### Comparing Debye temperature and bulk modulus in crystals that contain barium

Using GPAW with LDA, the Debye temperature and bulk modulus were calculated for 11 crystals that contain barium. The table below shows what came out.

```json
[
  {"crystal": "BaTaNO2 (P4/mmm)", "elastic Debye temperature (K)": 548, "bulk modulus (GPa)": 216.39},
  {"crystal": "BaZrO3 (cubic perovskite)", "elastic Debye temperature (K)": 551, "bulk modulus (GPa)": 175.22},
  {"crystal": "BaPbO3 (cubic perovskite)", "elastic Debye temperature (K)": 391, "bulk modulus (GPa)": 132.26},
  {"crystal": "BaGeO3 (cubic perovskite)", "elastic Debye temperature (K)": 613, "bulk modulus (GPa)": 179.79},
  {"crystal": "BaIn3 (Cu3Au type)", "elastic Debye temperature (K)": 203, "bulk modulus (GPa)": 41.36},
  {"crystal": "BaNaAs (P-6m2)", "elastic Debye temperature (K)": 192, "bulk modulus (GPa)": 33.99},
  {"crystal": "BaSnO3 (cubic perovskite)", "elastic Debye temperature (K)": 520, "bulk modulus (GPa)": 166.54},
  {"crystal": "Ba2ZrTiO6 (Fm-3m)", "elastic Debye temperature (K)": 588, "bulk modulus (GPa)": 185.26},
  {"crystal": "Ba2TiSnO6 (Fm-3m)", "elastic Debye temperature (K)": 567, "bulk modulus (GPa)": 180.50},
  {"crystal": "BaTiO3 (R3m)", "elastic Debye temperature (K)": 487, "bulk modulus (GPa)": 145.35},
  {"crystal": "Ba2PI (R-3m)", "elastic Debye temperature (K)": 186, "bulk modulus (GPa)": 32.11}
]
```

Among these crystals, the Debye temperature is highest for BaGeO3, where it reaches 613 K. It is lowest for Ba2PI, at 186 K. The Debye temperature and the bulk modulus tend to go together here. In most cases, a crystal whose Debye temperature is higher also has a bulk modulus that is higher, although there can be exceptions.

We can see an exception when we compare BaGeO3 with BaTaNO2. BaGeO3 has the higher Debye temperature (613 K against 548 K), and yet its bulk modulus of 179.79 GPa is lower than the 216.39 GPa of BaTaNO2. A simple series shows a clear trend. In BaGeO3 613 K, BaSnO3 520 K, BaPbO3 391 K, one element is replaced by the next one down its group, and each replacement lowers the Debye temperature.